**Effective hole mass, minimum direct gap and effective electron mass for a set of crystals that contain copper**

The effective hole mass, minimum direct gap and effective electron mass given here for 11 crystals that contain copper were calculated, with PBE as the method and GPAW 26.7.0 as the code. The geometries used here come from an earlier relaxation with PBEsol. The mean atomic mass is listed for reference and follows from the formula, not from any calculation.

| crystal | structure | mean atomic mass (u) | hole mass (mₑ) | minimum direct gap (eV) | electron mass (mₑ) |
|---|---|---|---|---|---|
| Cu2AuI3 | P3m1 | 117.5 | 0.360 | 0.628 | 0.114 |
| Cu4I3Cl | Cm | 83.8 | 0.498 | 0.668 | 0.163 |
| LiCuI2 | Pmn2_1 | 81.1 | 0.697 | 2.060 | 0.253 |
| ScGaCu2Se4 | I-4 | 69.7 | 0.764 | 1.148 | 0.770 |
| AlGaCu2Se4 | I-4 | 67.5 | 0.215 | 0.546 | 0.079 |
| TaCu3S4 | P-43m | 62.5 | 0.788 | 2.377 | 1.168 |
| Cu4BrCl3 | P3m1 | 55.1 | 0.604 | 0.384 | 0.168 |
| Cu8SO3 | P-42m | 49.0 | 0.353 | 0.725 | 0.369 |
| RbTiCuN2 | P-4m2 | 45.0 | 1.446 | 1.249 | 0.433 |
| AlInCu2O4 | P2/m | 41.6 | 1.213 | 1.139 | 0.550 |
| Al3Cu2AgO6 | C2/m | 34.3 | 1.432 | 2.205 | 0.625 |

Of all entries, RbTiCuN2 has the largest effective hole mass (1.446 mₑ), while AlGaCu2Se4 has the smallest (0.215 mₑ). As a rule, the effective electron mass tends to be larger where the effective hole mass is larger. Against the tendency, the effective electron mass of RbTiCuN2 is smaller than that of ScGaCu2Se4 (0.433 mₑ against 0.770 mₑ), even though RbTiCuN2 has the larger effective hole mass (1.446 mₑ against 0.764 mₑ).